### Calculated mean nearest-neighbour distance, band gap and density for crystals of three elements

For 9 crystals of three elements, the table gives the mean nearest-neighbour distance, band gap and density as calculated with revPBE+D3(BJ) in VASP 6.6.1.

\begin{tabular}{lrrr}
\hline
crystal & mean nearest-neighbour distance (Å) & band gap (eV) & density (g/cm³) \\
\hline
SrMg2F6 (P-3m1) & 2.125 & 6.131 & 3.727 \\
Si3GeO8 (P3m1) & 1.624 & 4.495 & 2.148 \\
Zn3CdF8 (Pm-3m) & 2.231 & 3.155 & 5.481 \\
SiGe3O8 (P3m1) & 1.692 & 2.829 & 2.492 \\
AlB5N6 (P-6m2) & 1.526 & 2.170 & 2.357 \\
LiBiO2 (R-3m) & 2.335 & 1.281 & 7.884 \\
RbBiO2 (R-3m) & 2.565 & 0.922 & 7.236 \\
Ga2TeSe (P-3m1) & 2.506 & 0.391 & 5.410 \\
In2AuSb3 (P-3m1) & 2.887 & 0.000 & 8.567 \\
\hline
\end{tabular}

- At 2.887 Å, the mean nearest-neighbour distance of In2AuSb3 is the largest in the table. At 1.526 Å, that of AlB5N6 is the smallest.
- In most cases, a crystal with a higher density also has a larger mean nearest-neighbour distance.
- Compare Zn3CdF8 and Ga2TeSe: the density of Zn3CdF8 is higher (5.481 g/cm³ against 5.410 g/cm³), but its mean nearest-neighbour distance is smaller (2.231 Å against 2.506 Å).